Point defects in crystals that contain oxygen: distance to the site's neighbours and change in volume per atom

This table holds distance to the site's neighbours and change in volume per atom for 13 point defects in crystals that contain oxygen. The values come from SevenNet-0+D3(BJ) calculations run in SevenNet 0.13.0.

```
crystal,crystal structure,defect,mean distance to neighbours (Å),change in volume (%)
CdSbO3,R3,"Al-doped, cell of 40 atoms",2.0147,-3.926
CrO3,Ama2,4.17% N,1.5515,-0.902
Sc2AlInO6,R3,"Mo-doped, cell of 40 atoms",2.1680,-0.726
ZnO,zinc blende,3.7% N,1.9424,0.137
Li2TaNbO6,R3,"W-doped, cell of 40 atoms",1.9629,0.173
Ta2O5,Cmmm,"Nb-doped, cell of 28 atoms",2.0164,0.221
TaNbO5,Pm,"F-doped, cell of 28 atoms",2.0450,0.501
Ba2LaRuO6,R-3,"F-doped, cell of 30 atoms",2.1951,0.531
BaTiO3,Amm2,"Mo-doped, cell of 40 atoms",2.0763,0.942
Al2Ga2SiO8,Cm,6.25% N,1.8849,1.135
HfTi3O8,P2,"Nb-doped, cell of 24 atoms",2.0375,1.859
Mg2Zn3O5,C2/m,"F-doped, cell of 30 atoms",2.2663,2.334
CaH2O2,P-3m1,"P-doped, cell of 30 atoms",1.4814,7.921
```

No crystal here exceeds the distance to the site's neighbours of F-doped Mg2Zn3O5, which is 2.2663 Å, and none falls below that of P-doped CaH2O2, which is 1.4814 Å. Knowing the distance to the site's neighbours of a crystal in this table tells little about its change in volume per atom. Al-doped CdSbO3 and Nb-doped HfTi3O8 have nearly the same distance to the site's neighbours (2.0147 Å and 2.0375 Å) but clearly different changes in volume per atom: -3.926 % and 1.859 %.